## Data set: densities of crystals that contain platinum

For 8 crystals that contain platinum, we report the densities as obtained from calculations with PBEsol, run in VASP. The column with the mean atomic mass is taken from the formula of each crystal rather than from the calculations.

```
crystal         structure  mean atomic mass (u)  density (g/cm³)
Lu3NiPt2Bi3          Imm2                   178           12.971
Fe5Ni3Pt2          P4/mmm                    85           11.783
ScPtBi       half-Heusler                   150           11.122
ZrPtGe2            Pmc2_1                   108           10.202
Al2NiPt            Pmn2_1                    77            9.390
PdPtTe4              C2/m                   135            9.339
Al3CoCuPt            P4mm                    66            8.590
Pt2WSnS8             C2/m                    79            6.175
```

In general, the mean atomic mass follows the density: where the density is higher, the mean atomic mass is usually higher too. Set against PdPtTe4, Fe5Ni3Pt2 breaks the pattern: with 11.783 g/cm³ its density is higher than the 9.339 g/cm³ of PdPtTe4, but with 85 u its mean atomic mass is lower than the 135 u of PdPtTe4. Even with heavier atoms, PdPtTe4 ends up less dense than Fe5Ni3Pt2, because its volume per atom of 24.06 Å³ exceeds the 11.91 Å³ of Fe5Ni3Pt2 by enough to compensate. Since density is simply mean atomic mass over volume per atom, nothing else is needed to explain this. A close match in density does not imply a close match in mean atomic mass, as the comparison of Al2NiPt and PdPtTe4 shows: their densities are 9.390 g/cm³ and 9.339 g/cm³, their mean atomic masses 77 u and 135 u.